My calculations with PBEsol in the unnamed plane-wave code gave the change in volume per atom, distance to the site's neighbours and density of states near the Fermi level of the 10 point defects in crystals that contain barium shown in the table.

| crystal | crystal structure | defect | change in volume (%) | mean distance to neighbours (Å) | DOS within 0.4 eV of the Fermi level (states/eV per atom) |
|---|---|---|---|---|---|
| BaRuO3 | R-3m | Se-doped, cell of 30 atoms | 5.81 | 2.380 | 0.59 |
| Ba2MnFeO6 | P4/mmm | 8.33% F | 2.04 | 2.104 | 0.31 |
| BaZn2P2 | I4/mmm | As-doped, cell of 25 atoms | 0.87 | 2.536 | 0.09 |
| Ba3Zn2Au2P4 | P-3m1 | Ga-doped, cell of 44 atoms | 0.18 | 2.519 | 0.25 |
| BaAg2Ge2 | I4/mmm | 10% Ga | 0.11 | 2.632 | 0.38 |
| BaAl4 | I4/mmm | 3.12% Si | −0.39 | 2.631 | 0.30 |
| Ba2MgGa7 | P-4m2 | Ag-doped, cell of 40 atoms | −0.48 | 2.627 | 0.31 |
| BaNb4O6 | P4/mmm | Ca-doped, cell of 44 atoms | −0.55 | 2.884 | 0.27 |
| BaPtSi3 | I4mm | Ca-doped, cell of 25 atoms | −1.82 | 3.290 | 0.31 |
| BaSi2 | CdI2 type | 16.7% Ta | −3.37 | 2.729 | 0.48 |

- In general I found that a larger change in volume per atom goes together with a smaller distance to the site's neighbours, but not in every case.
- For BaAg2Ge2 with 10% Ga and Ag-doped Ba2MgGa7, the relation is reversed. The change in volume per atom of BaAg2Ge2 with 10% Ga is larger (0.11 % against −0.48 %), but its distance to the site's neighbours is larger (2.632 Å against 2.627 Å).
- I found the largest distance to the site's neighbours for Ca-doped BaPtSi3, at 3.290 Å, while the smallest belongs to Ba2MnFeO6 with 8.33% F, at 2.104 Å.